Logged here are 17 crystals that contain lithium with their volume per atom, formation energy and maximum zone-centre phonon frequency without LO shift, computed at the PBE level using VASP.

| crystal | volume per atom (Å³) | formation energy (eV/atom) | max. phonon at Γ, no LO shift (cm⁻¹) |
|---|---|---|---|
| Li2SnPb (Heusler) | 21.649 | -0.3068 | 253.4 |
| LiMg (WC type) | 21.258 | -0.0333 | 306.3 |
| LiCuHBr (R3m) | 17.163 | -0.4640 | 1667.8 |
| Li3Mg2 (C2/m) | 20.708 | -0.0379 | 329.9 |
| LiCuF2 (P4/mmm) | 11.107 | -1.7962 | 404.1 |
| LiAlO2 (P6_3/mmc) | 9.993 | -2.5322 | 947.5 |
| CsLiCrO4 (F-43m) | 19.908 | -2.0959 | 914.0 |
| LiCd (Fd-3m) | 19.147 | -0.2624 | 312.9 |
| Li3La (Fm-3m) | 26.043 | 0.1930 | 275.2 |
| LiAg3Br2Cl2 (P4mm) | 22.947 | -0.7364 | 264.0 |
| LiSbSe2 (Cm) | 24.535 | -0.6298 | 219.4 |
| Li6TeO6 (R-3) | 10.175 | -1.7825 | 681.8 |
| Li2AlTl (Heusler) | 18.243 | -0.1278 | 309.1 |
| Li2PdI6 (I4/mmm) | 36.347 | -0.5214 | 203.7 |
| CsLi3O2 (P-3m1) | 22.427 | -1.4270 | 858.4 |
| LiC6 (P6/mmm) | 8.642 | -0.1251 | 1404.2 |
| LiMg6GaO8 (P4/mmm) | 9.506 | -2.5091 | 639.7 |

The maximum zone-centre phonon frequency without LO shift is highest for LiCuHBr (1667.8 cm⁻¹) and lowest for Li2PdI6 (203.7 cm⁻¹). There is a general tendency in the table for a higher maximum zone-centre phonon frequency without LO shift to go with a smaller volume per atom, although it does not hold for every pair. It does not hold for CsLi3O2 against Li2AlTl: maximum zone-centre phonon frequency without LO shift 858.4 cm⁻¹ against 309.1 cm⁻¹, but volume per atom 22.427 Å³ against 18.243 Å³, so the volume per atom of CsLi3O2 is larger.